In this experiment 10 crystals that contain strontium were calculated with PBE in GPAW, and their band gaps are set out below. The structures used here come from an earlier relaxation carried out with PBEsol. The mean atomic mass is fixed by the composition and is not an outcome of the calculations.

| crystal | mean atomic mass (u) | band gap (eV) |
|---|---|---|
| Sr2TaGaO6 (P4/mcc) | 52.2 | 3.26 |
| SrH2 (Pnma) | 29.9 | 3.08 |
| KSr2AsI2 (P-6m2) | 90.5 | 0.96 |
| Sr2HfPbO6 (P4/mmm) | 65.7 | 0.83 |
| SrCd2As2 (P-3m1) | 92.5 | 0.29 |
| Sr2TiMnO6 (P4/mmm) | 37.4 | 0.00 |
| Na4SrCS (P-6m2) | 32.0 | 0.00 |
| SrHf2CdO6 (Fm-3m) | 65.3 | 0.00 |
| SrAlPt (P-6m2) | 103.2 | 0.00 |
| SrCa (Pmma) | 63.8 | 0.00 |

Between band gap and mean atomic mass the table reveals no consistent trend.